This table gives band gap and volume per atom for 13 crystals that contain chlorine. They were computed in GPAW 26.7.0 at the PBE level.

```
crystal             band gap (eV)  volume per atom (Å³)
Cd2PCl (P3m1)                0.00                29.218
K2WCl6 (Fm-3m)               0.00                27.302
Cu2ICl (R-3m)                0.00                20.652
Ag2ClF (R-3m)                0.00                18.466
Cs2InCuCl6 (Fm-3m)           0.00                27.752
Sc2PBrCl2 (P4/mmm)           0.00                23.935
CuAgCl2 (P-4m2)              0.33                23.562
Cs2CuAsCl6 (Fm-3m)           0.54                27.070
CsPbBrCl2 (P4/mmm)           1.81                39.528
KAs4ClO6 (P6/mmm)            3.05                18.958
LaYBr3Cl3 (P-6)              3.39                28.025
K2ClF (Pma2)                 5.03                28.183
LiCl (zinc blende)           5.95                21.042
```

- Here the band gap shows no consistent relation to the volume per atom.
- The volume per atom is largest for CsPbBrCl2 (39.528 Å³) and smallest for Ag2ClF (18.466 Å³).
- Cs2InCuCl6 and LaYBr3Cl3 have nearly the same volume per atom, 27.752 Å³ and 28.025 Å³, but clearly different band gaps, 0.00 eV and 3.39 eV.
- Of the crystals, 3 contain caesium. Their mean volume per atom is 31.450 Å³, compared with 23.934 Å³ for the remainder.

Not all crystals listed here are known to be makeable, and calculations of this kind cannot show it. Some exist only on paper.